The table below lists the gap between filled and empty levels and maximum atomic spin moment of 8 point defects in crystals that contain sulfur, all calculated with LDA in SIESTA. Keep in mind that the geometries come from a PBEsol relaxation carried out beforehand.

```
crystal  crystal structure                                      defect  gap between filled and empty levels (eV)  max. spin moment of an atom (μB)
Pt3Se5S                  –           Sb-doped, sheet, cell of 36 atoms                                      0.00                             0.124
MnZnS2                P3m1                  Ag-doped, cell of 36 atoms                                      0.00                             4.362
Li2S          antifluorite            H interstitial, cell of 49 atoms                                      0.62                             0.401
MgSO4                 Pnma                                     6.25% N                                      0.58                             0.625
CaSO4                 Cmcm                 S vacancy, cell of 35 atoms                                      1.36                             1.429
In2CS                  R3m  In vacancy (4-fold site), cell of 27 atoms                                      0.00                             0.712
CaS              rock salt                                     12.5% P                                      0.00                             0.561
MnS                   R-3m                  Fe-doped, cell of 28 atoms                                      0.00                             4.104
```

No crystal in the table exceeds Ag-doped MnZnS2 in maximum atomic spin moment (4.362 μB), and none falls below Sb-doped Pt3Se5S (0.124 μB). In this table the gap between filled and empty levels and the maximum atomic spin moment show no clear relation to each other.